### Worked example with point defects in crystals that contain nitrogen and their distance to the site's neighbours and maximum gap near the Fermi level

We calculated the distance to the site's neighbours and maximum gap near the Fermi level for 7 point defects in crystals that contain nitrogen and collected the results in the table below. The method was HSE06, and the program was the unnamed code.

```json
[
  {"crystal": "ScN", "crystal structure": "rock salt", "defect": "Ca-doped, cell of 54 atoms", "mean distance to neighbours (Å)": 2.352, "max. gap near the Fermi level (eV)": 0.958},
  {"crystal": "TaNO", "crystal structure": "P2_1/c", "defect": "P-doped, cell of 48 atoms", "mean distance to neighbours (Å)": 2.365, "max. gap near the Fermi level (eV)": 2.207},
  {"crystal": "GaN", "crystal structure": "wurtzite", "defect": "4.17% Re", "mean distance to neighbours (Å)": 2.038, "max. gap near the Fermi level (eV)": 2.457},
  {"crystal": "AlN", "crystal structure": "wurtzite", "defect": "Ni-doped, cell of 72 atoms", "mean distance to neighbours (Å)": 1.932, "max. gap near the Fermi level (eV)": 2.833},
  {"crystal": "Y2C3N6", "crystal structure": "C2/m", "defect": "8.33% As", "mean distance to neighbours (Å)": 1.800, "max. gap near the Fermi level (eV)": 3.050},
  {"crystal": "ZnCN2", "crystal structure": "I-42d", "defect": "Cd-doped, cell of 48 atoms", "mean distance to neighbours (Å)": 2.214, "max. gap near the Fermi level (eV)": 4.666},
  {"crystal": "BN", "crystal structure": "wurtzite", "defect": "Ga-doped, cell of 72 atoms", "mean distance to neighbours (Å)": 1.788, "max. gap near the Fermi level (eV)": 6.476}
]
```

The largest distance to the site's neighbours in the table belonged to P-doped TaNO, with 2.365 Å, and the smallest to Ga-doped BN, with 1.788 Å. Next we compared the maximum gap near the Fermi level with the distance to the site's neighbours. Crystals with a larger maximum gap near the Fermi level mostly had a smaller distance to the site's neighbours, though not in every case. The trend breaks for Cd-doped ZnCN2 and Ni-doped AlN. Although the maximum gap near the Fermi level of Cd-doped ZnCN2 is larger (4.666 eV, compared with 2.833 eV for Ni-doped AlN), the distance to the site's neighbours of Cd-doped ZnCN2 is larger (2.214 Å, compared with 1.932 Å).